Calculated mean nearest-neighbour distance and ionisation energy of sheets that contain sulfur

Calculated mean nearest-neighbour distance and ionisation energy are given for 14 sheets that contain sulfur, using PBE+D3(BJ) as implemented in the unnamed code.

| crystal | form | mean nearest-neighbour distance (Å) | ionisation energy (eV) |
|---|---|---|---|
| Bi4Te3S3 | 2 layers | 2.87 | 5.4 |
| Sb2TeSeS | single layer | 2.79 | 5.6 |
| Sb4Se3S3 | single layer | 2.73 | 5.5 |
| SnSeS | single layer | 2.63 | 6.1 |
| Hf4Se3S5 | 3 layers | 2.57 | 5.9 |
| Zr3Hf2S10 | single layer | 2.55 | 6.4 |
| ZrHf2S6 | 2 layers | 2.54 | 6.3 |
| ZrHfSn2S8 | 2 layers | 2.54 | 6.6 |
| W2SeS3 | 2 layers | 2.43 | 5.5 |
| W4MoS10 | single layer | 2.41 | 5.7 |
| WMoS4 | 3 layers | 2.40 | 5.2 |
| Cu2WS4 | 4 layers | 2.26 | 5.7 |
| AsPS3 | single layer | 2.17 | 5.8 |
| SiS2 | 2 layers | 2.14 | 6.4 |

Across the set, ionisation energy spans 5.2 eV (WMoS4) to 6.6 eV (ZrHfSn2S8). In this set, ionisation energy and mean nearest-neighbour distance appear unrelated. On average, ionisation energy is 6.4 eV for the 3 crystals that contain zirconium and 5.7 eV for the rest.